Calculated mean nearest-neighbour distance and surface energy across films with (11-20) faces

We computed mean nearest-neighbour distance and surface energy with r2SCAN+D3(BJ) in the unnamed plane-wave code for 8 films with (11-20) faces, and the table gives the results.

| crystal | crystal structure | film | mean nearest-neighbour distance (Å) | surface energy (J/m²) |
|---|---|---|---|---|
| Ag(11-20) | P6_3/mmc | 4.3 Å | 2.828 | 1.4 |
| KYS2(11-20) | R-3m | 8.1 Å | 2.754 | 0.9 |
| VSi2(11-20) | P6_222 | 9.8 Å | 2.445 | 2.8 |
| LiCuS(11-20) | P6_3/mmc | 5.8 Å | 2.256 | 0.9 |
| Al2InAsN2(11-20) | P3m1 | 3.5 Å | 1.934 | 0.7 |
| MgZn2N2(11-20) | P-3m1 | 6.6 Å | 1.885 | 1.7 |
| AlN(11-20) | P6_3/mmc | 6.6 Å | 1.873 | 2.5 |
| RbSrCO3F(11-20) | P-6m2 | 10.5 Å | 1.839 | 0.6 |

Looking at the surface energy, VSi2(11-20) sits at the top with 2.8 J/m², while RbSrCO3F(11-20) is at the bottom with 0.6 J/m². Knowing the mean nearest-neighbour distance of a crystal here tells you little about its surface energy. Compare AlN(11-20) and RbSrCO3F(11-20): almost equal in mean nearest-neighbour distance (1.873 Å against 1.839 Å), but well apart in surface energy (2.5 J/m² against 0.6 J/m²).